### The lattice parameter a and density of crystals of space group P-6m2 that contain hydrogen

This table gives calculated values of the lattice parameter a and density for 6 crystals of space group P-6m2 that contain hydrogen. The calculations were carried out with r2SCAN in GPAW. The mean atomic mass needs no calculation, since it is determined by the formula of each crystal.

```
crystal  mean atomic mass (u)   a (Å)  density (g/cm³)
BaScGeH                 63.98  4.7181            4.618
Zn2PH                   40.69  3.9834            4.234
KCdHCO3                 30.36  5.2782            3.798
Cs3HBr2                 93.26  4.8100            3.530
SrScGeH                 51.55  4.6091            4.077
KMgScH6                 12.71  5.7896            2.075
```

Among the crystals in the table, BaScGeH has the highest density, at 4.618 g/cm³, and KMgScH6 the lowest, at 2.075 g/cm³. The density and the lattice parameter a tend to move in opposite directions: most crystals with a higher density have a smaller lattice parameter a. Not every pair follows this rule. With 4.618 g/cm³ against 4.234 g/cm³, BaScGeH has a higher density than Zn2PH, but its lattice parameter a is larger: 4.7181 Å compared with 3.9834 Å.